The table lists the formation energy, mean nearest-neighbour distance and density of 8 crystals of space group Cm that contain phosphorus, which we calculate with r2SCAN in VASP 6.6.1.

```
crystal    formation energy (eV/atom)  mean nearest-neighbour distance (Å)  density (g/cm³)
Al5SbAs3P                     -0.5528                                2.447             3.61
Ga5SbAs3P                     -0.3987                                2.438             5.17
In5SbAs3P                     -0.3419                                2.631             5.42
Al5AsP4                       -0.7221                                2.376             2.65
GaB3P4                        -0.3160                                2.007             3.46
Ga8AsP7                       -0.5101                                2.363             4.30
TaNb5P6                       -1.0868                                2.536             7.23
In4SbAs2P                     -0.3101                                2.634             5.38
```

The data show a broad trend in which the mean nearest-neighbour distance is larger where the density is higher. Compared with In4SbAs2P, TaNb5P6 has a higher density (7.23 g/cm³ against 5.38 g/cm³) but a smaller mean nearest-neighbour distance (2.536 Å against 2.634 Å), contrary to the trend. The highest density belongs to TaNb5P6, with 7.23 g/cm³. At the other end, the density of Al5AsP4 is lowest, with 2.65 g/cm³.